**Calculated volume per atom and density of crystals of space group P-42_1m that contain oxygen**

Calculations with rigid-ion Morse in LAMMPS gave the volume per atom and density shown below for 11 crystals of space group P-42_1m that contain oxygen. The column for mean atomic mass follows directly from each formula and involves no calculation of the crystal.

| crystal | volume per atom (Å³) | density (g/cm³) | mean atomic mass (u) |
|---|---|---|---|
| SiGeO4 | 8.881 | 5.1 | 27 |
| ZrSiO4 | 10.514 | 4.8 | 31 |
| TiGeO4 | 9.921 | 5.1 | 31 |
| ZrTiO4 | 11.621 | 4.8 | 34 |
| SrCaZrTiO6 | 12.722 | 4.7 | 36 |
| ZrGeO4 | 11.052 | 5.7 | 38 |
| Sr2MgGe2O7 | 15.713 | 4.0 | 38 |
| ZrSnO4 | 12.387 | 6.1 | 46 |
| Sr2MgSn2O7 | 17.641 | 4.3 | 46 |
| Ba2MgGe2O7 | 16.911 | 4.6 | 46 |
| Ba2ZnGe2O7 | 16.759 | 4.9 | 50 |

As a rule, the volume per atom is larger for the crystals whose mean atomic mass is higher. The tendency does not hold for ZrSnO4 and Sr2MgGe2O7. Although ZrSnO4 has the higher mean atomic mass, 46 u against 38 u, its volume per atom of 12.387 Å³ is smaller than the 15.713 Å³ of Sr2MgGe2O7. The comparison of Ba2ZnGe2O7 with Sr2MgSn2O7 gives another exception. The values of mean atomic mass are 50 u for Ba2ZnGe2O7 and 46 u for Sr2MgSn2O7, and those of volume per atom are 16.759 Å³ and 17.641 Å³. The mean atomic mass of Ba2ZnGe2O7 is thus higher, while its volume per atom is smaller. Of all entries, Sr2MgSn2O7 has the largest volume per atom (17.641 Å³). The smallest belongs to SiGeO4 (8.881 Å³). Averaged over the 3 crystals that contain magnesium, the volume per atom is 16.755 Å³. Over the remaining crystals it is 11.732 Å³. For ZrSiO4 10.514 Å³, ZrGeO4 11.052 Å³, ZrSnO4 12.387 Å³, where one element moves down its group, each step raises the volume per atom.